### On the ionisation energy and mean nearest-neighbour distance of single layers

We calculated the ionisation energy and mean nearest-neighbour distance of 15 single layers with PW91, using VASP 6.6.1, and the results are given below.

```
crystal  ionisation energy (eV)  mean nearest-neighbour distance (Å)
HfO2                      7.948                               2.1044
GeSn3O4                   5.407                               2.1636
GaInS2                    6.363                               2.3954
CoBrCl                    6.138                               2.4827
HfSeS                     5.886                               2.5965
AuI                       5.075                               2.6330
WTeSe                     4.881                               2.6377
CdCl2                     8.097                               2.6743
GaInTe2                   5.403                               2.6780
HfSe2                     5.639                               2.6858
MoTe2                     4.953                               2.7383
WTe2                      4.770                               2.7419
PbCl2                     7.377                               2.9305
PbBrCl                    7.170                               2.9729
PbBr2                     7.047                               3.0707
```

Of all entries, the ionisation energy was highest for CdCl2 (8.097 eV) and lowest for WTe2 (4.770 eV). In this set, the mean nearest-neighbour distance did not follow the ionisation energy in any recognisable pattern. GeSn3O4 (5.407 eV) and GaInTe2 (5.403 eV) were close in ionisation energy but far apart in mean nearest-neighbour distance, at 2.1636 Å and 2.6780 Å.